Project table of crystals of space group Pmm2 that contain phosphorus with lattice parameter b, band gap, volume per atom and density

This table holds the lattice parameter b, band gap, volume per atom and density for 7 crystals of space group Pmm2 that contain phosphorus. None of it is measured: the numbers were computed with PBE+D3(BJ), using the unnamed plane-wave code.

<table>
<tr><th>crystal</th><th>b (Å)</th><th>band gap (eV)</th><th>volume per atom (Å³)</th><th>density (g/cm³)</th></tr>
<tr><td>SrHgPBr</td><td>5.917</td><td>0.5</td><td>29.23</td><td>5.667</td></tr>
<tr><td>AlB3Sb2P2</td><td>6.787</td><td>0.0</td><td>19.33</td><td>3.917</td></tr>
<tr><td>InB3P2N2</td><td>6.115</td><td>0.5</td><td>13.58</td><td>3.626</td></tr>
<tr><td>AlB3As2P2</td><td>6.865</td><td>0.0</td><td>17.90</td><td>3.144</td></tr>
<tr><td>GaB3P2N2</td><td>6.361</td><td>0.5</td><td>13.00</td><td>3.066</td></tr>
<tr><td>AlB3PN3</td><td>6.349</td><td>1.5</td><td>11.15</td><td>2.466</td></tr>
<tr><td>AlB3P2N2</td><td>6.224</td><td>0.6</td><td>12.66</td><td>2.449</td></tr>
</table>

The volume per atom ranges from 11.15 Å³ for AlB3PN3 up to 29.23 Å³ for SrHgPBr. The volume per atom and the density mostly rise together here, with a few crystals out of step. Take AlB3As2P2 (volume per atom 17.90 Å³, density 3.144 g/cm³) and InB3P2N2 (volume per atom 13.58 Å³, density 3.626 g/cm³). The first has the larger volume per atom, but its density is lower, which goes against the trend. We get the density by dividing the mean atomic mass in u by the volume per atom in Å³. The factor 1.6605 converts the result to g/cm³.